The calculations cover 7 crystals of space group Amm2 that contain oxygen. They were run with PBEsol in VASP. The table collects the resulting effective electron mass, band gap, formation energy and volume per atom.

```
crystal    electron mass (mₑ)  band gap (eV)  formation energy (eV/atom)  volume per atom (Å³)
Mg3ZnSO3                 0.27            1.1                     -1.9708                  11.3
BeSiCO                   0.29            0.6                     -0.9976                   9.2
BaSrO4                   1.02            2.3                     -1.9089                  19.1
SrCdS2O8                 0.52            3.0                     -1.8842                  13.3
Li4TeSeO8                0.69            2.5                     -1.4658                  11.4
KHf2AsO6                 1.15            3.3                     -2.6791                  13.7
AlIn3O4                  0.19            1.2                     -1.6666                  16.7
```

The effective electron mass is largest for KHf2AsO6 (1.15 mₑ). It is smallest for AlIn3O4 (0.19 mₑ). Crystals with a larger band gap mostly have a larger effective electron mass as well. This is a tendency, not a strict rule. One exception is SrCdS2O8 against BaSrO4. SrCdS2O8 has the larger band gap (3.0 eV against 2.3 eV). Yet its effective electron mass is smaller: 0.52 mₑ against 1.02 mₑ. Likewise, compare AlIn3O4 with BeSiCO. The band gap of AlIn3O4 is 1.2 eV, and that of BeSiCO is 0.6 eV. The larger band gap belongs to AlIn3O4. The effective electron mass of AlIn3O4 is nevertheless smaller, with 0.19 mₑ against 0.29 mₑ.

A caution applies here. The calculations say nothing about whether each crystal can be made. Some are known only on paper.